Using the chgnet package with CHGNet 0.3.0, we calculated the lattice parameters a of 6 crystals of space group I4/mmm that contain carbon. Here are the numbers. The mean atomic mass column is derived from the formula alone and is not part of the computed results.

| crystal | mean atomic mass (u) | a (Å) |
|---|---|---|
| MgC2 | 16.11 | 3.62 |
| Ta2Nb2CN3 | 75.22 | 4.47 |
| LaNi2B2C | 48.32 | 3.74 |
| YNi2B2C | 39.99 | 3.56 |
| SrC2 | 37.21 | 4.10 |
| LuNi2B2C | 54.33 | 3.49 |

For this set of crystals, knowing the lattice parameter a tells us little about the mean atomic mass. Among the 3 crystals that contain boron, the mean lattice parameter a comes to 3.60 Å. The other crystals reach a mean of 4.06 Å. Of all the crystals listed, Ta2Nb2CN3 has the largest lattice parameter a at 4.47 Å, while LuNi2B2C has the smallest at 3.49 Å.